## Results for formation energy and lattice parameter b of crystals of space group Pmm2 that contain phosphorus

For 9 crystals of space group Pmm2 that contain phosphorus, the formation energy and lattice parameter b were calculated with PBE+D3(BJ) using the unnamed plane-wave code, and the values are given below.

| crystal | formation energy (eV/atom) | b (Å) |
|---|---|---|
| AlB3P2N2 | -0.19 | 6.2240 |
| InB3P2N2 | 0.25 | 6.1148 |
| AlB3PN3 | -0.52 | 6.3492 |
| AlB3As2P2 | 0.42 | 6.8646 |
| SrHgPBr | -0.94 | 5.9175 |
| B4PN3 | -0.49 | 6.7010 |
| SrPbPI | -0.69 | 4.8207 |
| AlB3Sb2P2 | 0.70 | 6.7873 |
| GaB3P2N2 | -0.04 | 6.3613 |

The largest lattice parameter b in the table is found for AlB3As2P2 (6.8646 Å), the smallest for SrPbPI (4.8207 Å). Where the formation energy is higher, the lattice parameter b is mostly larger too. An exception is found in InB3P2N2 and B4PN3: the formation energy of InB3P2N2 is higher (0.25 eV/atom against -0.49 eV/atom), yet its lattice parameter b is smaller (6.1148 Å against 6.7010 Å). The lattice parameter b does not change in one direction along the series AlB3P2N2 6.2240 Å, GaB3P2N2 6.3613 Å, InB3P2N2 6.1148 Å, in which a single element is replaced by the next one down its group.